Below are 6 crystals that contain antimony. For each, the mean nearest-neighbour distance, shear modulus and linear thermal expansion coefficient at 300 K were calculated. The calculations used PET-OMAD-S in UPET.

| crystal | structure | mean nearest-neighbour distance (Å) | shear modulus (GPa) | linear thermal expansion at 300 K (×10⁻⁶/K) |
|---|---|---|---|---|
| NiSb | NiAs type | 2.567 | 53 | 16 |
| Al3GaSb4 | P-43m | 2.657 | 29 | 4 |
| InNiSb | half-Heusler | 2.685 | 29 | 15 |
| NbRuSb | half-Heusler | 2.651 | 61 | 7 |
| In2SbAs | P3m1 | 2.689 | 20 | 4 |
| PdSbS | P2_13 | 2.510 | 37 | 10 |

For NbRuSb, the shear modulus is 61 GPa. No other crystal here reaches that. At the other end stands In2SbAs, with 20 GPa. Where the shear modulus is higher, the mean nearest-neighbour distance is mostly smaller. NbRuSb is an exception. Its shear modulus is higher than that of PdSbS, 61 GPa against 37 GPa. Yet its mean nearest-neighbour distance is larger, 2.651 Å against 2.510 Å.